For 16 crystals of space group I4/mmm, the minimum direct gaps were calculated with HSE06 using VASP. The results are tabulated below. The calculations used structures relaxed beforehand with PBEsol. No calculation was needed for the mean atomic mass, which followed from the formula.

```
crystal       mean atomic mass (u)  minimum direct gap (eV)
Sn4PbS5                         84                    0.171
Sn4PbTe5                       132                    0.200
SnPb4S5                        111                    0.373
SnPb4Se5                       134                    0.381
SnPb4Te5                       159                    0.734
Ba4As2O                        102                    1.211
Ba2ZnN2                         74                    1.258
Sc2AlN3                         26                    1.422
Sr2ZnN2                         54                    1.711
Ca4P2O                          34                    2.309
Na3In2F5                        39                    2.504
Li2SnBr4Cl2                     58                    2.602
RbCuO                           55                    2.834
Na2La2Ti3O10                    37                    3.762
Li2CN2                          11                    4.927
Na3Li2F5                        18                    8.732
```

In general, the mean atomic mass was lower where the minimum direct gap was larger. An exception appeared between RbCuO and Sc2AlN3. The minimum direct gap was 2.834 eV for RbCuO and 1.422 eV for Sc2AlN3, but the mean atomic mass was 55 u and 26 u, so the mean atomic mass of RbCuO was higher. The series SnPb4S5 0.373 eV, SnPb4Se5 0.381 eV, SnPb4Te5 0.734 eV differed in one element only, taken down a group, and the minimum direct gap grew at each step. The largest minimum direct gap in the table belonged to Na3Li2F5 (8.732 eV), the smallest to Sn4PbS5 (0.171 eV).